**Point defects in crystals that contain cadmium compared by substitution energy, distance to the site's neighbours and maximum gap near the Fermi level**

Calculated values of substitution energy, distance to the site's neighbours and maximum gap near the Fermi level are tabulated for 10 point defects in crystals that contain cadmium. The method is PBE and the program VASP.

```
crystal     crystal structure                                                               defect  substitution energy (eV)  mean distance to neighbours (Å)  max. gap near the Fermi level (eV)
Cd2TeSe                   R3m                                            I-doped, cell of 28 atoms                     0.663                            3.128                               0.229
Cd5Te4Se                   Cm                                           Sb-doped, cell of 30 atoms                     1.592                            2.785                               0.366
CdSe              zinc blende                                           Ag-doped, cell of 32 atoms                     1.683                            2.640                               0.398
Zn2Cd2HgS5                R3m                                           Cl-doped, cell of 30 atoms                     0.429                            2.864                               0.540
ZnCdSe2                   R3m                                           Ga-doped, cell of 28 atoms                     0.744                            2.501                               0.583
ZnCdTe2                   R3m                                            I-doped, cell of 28 atoms                     0.770                            3.033                               0.635
Zn2Cd3HgS6                 Cm                                           In-doped, cell of 36 atoms                     0.725                            2.520                               0.809
CdS                     I-4m2  Cl-doped, −0.5% biaxial strain in the (001) plane, cell of 32 atoms                     0.298                            2.813                               0.979
Mg3Zn2CdO6               P3m1                                            N-doped, cell of 36 atoms                     4.408                            2.023                               1.038
CdAl2O4                spinel                                           Tl-doped, cell of 28 atoms                     2.256                            2.207                               1.691
```

There is a general tendency for the substitution energy to decrease as the distance to the site's neighbours increases. I-doped Cd2TeSe and Cl-doped CdS go against this: I-doped Cd2TeSe has the larger distance to the site's neighbours (3.128 Å against 2.813 Å), yet its substitution energy is higher (0.663 eV against 0.298 eV).

The defects are neutral, and their energies are for atoms exchanged with the pure elements.